### Calculated minimum optical phonon frequency, transverse speed of sound, elastic constant C11 and volume per atom for crystals of three elements

For 14 crystals of three elements, we calculated the minimum optical phonon frequency, transverse speed of sound, elastic constant C11 and volume per atom with MACE-MPA-0, running MACE 0.3.16. Here is what came out.

\begin{tabular}{lrrrrr}
\hline
crystal & structure & min. optical phonon at Γ (cm⁻¹) & transverse speed of sound (km/s) & C11 (GPa) & volume per atom (Å³) \\
\hline
HfNb4C5 & R-3m & 93.90 & 4.6 & 544.84 & 11.6 \\
MnMoN2 & P-6m2 & 184.50 & 4.6 & 480.88 & 9.2 \\
TiAlIr2 & P4/mmm & 73.41 & 2.7 & 380.99 & 14.5 \\
FeCoPt & I4mm & 114.81 & 2.5 & 346.23 & 13.1 \\
TaSi2C3 & P3m1 & 51.60 & 3.5 & 321.29 & 11.8 \\
Co4Ni5Mo3 & P4/mmm & 85.42 & 3.1 & 291.31 & 11.8 \\
Fe2Ni3Au3 & P-4m2 & 66.31 & 2.0 & 197.05 & 14.0 \\
ZnCd4O5 & I4/mmm & -134.97 & 2.4 & 186.42 & 13.0 \\
Y2Ga5In & I4/mmm & -40.49 & 2.4 & 114.38 & 20.6 \\
Zn4CdS5 & I-4m2 & 50.68 & 2.6 & 112.08 & 21.3 \\
MgAlAu & half-Heusler & 175.58 & 1.9 & 97.00 & 20.2 \\
In4As3P & R3m & 35.99 & 2.1 & 92.99 & 28.9 \\
La2Se2S & P-6m2 & -65.02 & 1.7 & 80.81 & 34.9 \\
GaIn4Sb5 & I-4m2 & 36.78 & 1.8 & 73.16 & 34.8 \\
\hline
\end{tabular}

As a rough rule here, the larger the volume per atom, the lower the elastic constant C11. TiAlIr2 and Co4Ni5Mo3 go against this. The volume per atom of TiAlIr2 is larger (14.5 Å³ versus 11.8 Å³), but its elastic constant C11, 380.99 GPa, is higher than the 291.31 GPa of Co4Ni5Mo3. HfNb4C5 and Co4Ni5Mo3 have almost the same volume per atom (11.6 Å³ and 11.8 Å³), but their elastic constant C11 differs clearly, 544.84 GPa against 291.31 GPa.

The phonon frequencies below follow the usual convention, with imaginary frequencies listed as negative numbers. A structure with any of these is not stable in this form.